# Calculated mean nearest-neighbour distance and Drude plasma energy of elemental crystals

The table below lists the mean nearest-neighbour distance and Drude plasma energy of 9 elemental crystals. All values were calculated with LDA in VASP 6.6.1.

<table>
<tr><th>crystal</th><th>mean nearest-neighbour distance (Å)</th><th>Drude plasma energy (eV)</th></tr>
<tr><td>Ti (hcp)</td><td>2.81</td><td>4.064</td></tr>
<tr><td>Ti (fcc)</td><td>2.83</td><td>6.393</td></tr>
<tr><td>Ti (bcc)</td><td>2.74</td><td>6.430</td></tr>
<tr><td>Ni (fcc)</td><td>2.42</td><td>7.261</td></tr>
<tr><td>Pt (fcc)</td><td>2.76</td><td>9.029</td></tr>
<tr><td>Zn (hcp)</td><td>2.58</td><td>9.368</td></tr>
<tr><td>Ir (hcp)</td><td>2.70</td><td>9.462</td></tr>
<tr><td>Nb (bcc)</td><td>2.81</td><td>9.655</td></tr>
<tr><td>In (hcp)</td><td>3.24</td><td>10.393</td></tr>
</table>

We see no clear trend connecting the mean nearest-neighbour distance to the Drude plasma energy here.